# Calculated electron affinity, band gap, ionisation energy and surface energy for films that contain beryllium

Entries: 7 films that contain beryllium. Columns: electron affinity, band gap, ionisation energy and surface energy, as calculated with PBEsol in VASP 6.6.1.

```
crystal            crystal structure    film  electron affinity (eV)  band gap (eV)  ionisation energy (eV)  surface energy (J/m²)
LiBeBO3(010)                     P-1   7.9 Å                   1.567          4.539                   6.106                    1.3
LiBeAs(100)                   P4/nmm  14.9 Å                   2.997          1.171                   4.168                    0.7
ZnBeO2(110)                    I-42d   7.5 Å                   3.627          2.682                   6.309                    1.3
Be2CdHgS4(11-20)                P3m1   3.7 Å                   3.667          2.428                   6.095                    0.2
ZnBeS2(11-20)                    R3m   5.4 Å                   4.009          2.245                   6.255                    0.6
BeGeAs2(11-20)                  P3m1   3.8 Å                   4.201          1.395                   5.596                    0.6
ZnBe3Se2S2(11-20)                R3m   5.4 Å                   4.263          1.808                   6.071                    0.5
```

In most cases a higher surface energy comes with a smaller electron affinity. The comparison between BeGeAs2(11-20) and Be2CdHgS4(11-20) breaks the pattern. The surface energy is 0.6 J/m² for BeGeAs2(11-20) and 0.2 J/m² for Be2CdHgS4(11-20), but the electron affinity of BeGeAs2(11-20), 4.201 eV, is larger than the 3.667 eV found for Be2CdHgS4(11-20). Crystals that contain sulfur, 3 in all, show a mean electron affinity of 3.980 eV. For the others the mean is 3.098 eV.